**The surface energy and mean nearest-neighbour distance of films with (11-20) faces, calculated**

Calculated values of surface energy and mean nearest-neighbour distance follow for 12 films with (11-20) faces. Method: SevenNet-0. Program: SevenNet 0.13.0.

| crystal | crystal structure | film | surface energy (J/m²) | mean nearest-neighbour distance (Å) |
|---|---|---|---|---|
| GaBN2(11-20) | P3m1 | 5.7 Å | −0.1 | 1.564 |
| Zn2BeSe2S(11-20) | P3m1 | 7.6 Å | 0.2 | 2.263 |
| ZnHgS2(11-20) | R3m | 7.9 Å | 0.2 | 2.369 |
| CdSiP2(11-20) | R3m | 5.9 Å | 0.2 | 2.280 |
| NaBiSeS(11-20) | R3m | 8.3 Å | 0.3 | 2.685 |
| TiHgN2(11-20) | P3m1 | 3.4 Å | 0.6 | 1.869 |
| MnSb(11-20) | NiAs type | 4.1 Å | 0.7 | 2.606 |
| WN(11-20) | WC type | 10.0 Å | 1.0 | 2.101 |
| DyGa2(11-20) | P6/mmm | 4.3 Å | 1.0 | 2.747 |
| InN(11-20) | wurtzite | 5.3 Å | 1.2 | 2.108 |
| NbSi2(11-20) | P6_422 | 8.7 Å | 1.5 | 2.560 |
| VCrMo2N4(11-20) | P-3m1 | 4.2 Å | 1.8 | 1.978 |

DyGa2(11-20) has the largest mean nearest-neighbour distance in the table, at 2.747 Å, and GaBN2(11-20) the smallest, at 1.564 Å. In this set, the surface energy does not follow the mean nearest-neighbour distance in any clear way. For MnSb(11-20) and NbSi2(11-20) the mean nearest-neighbour distance is nearly equal, 2.606 Å against 2.560 Å, whilst the surface energy is 0.7 J/m² against 1.5 J/m².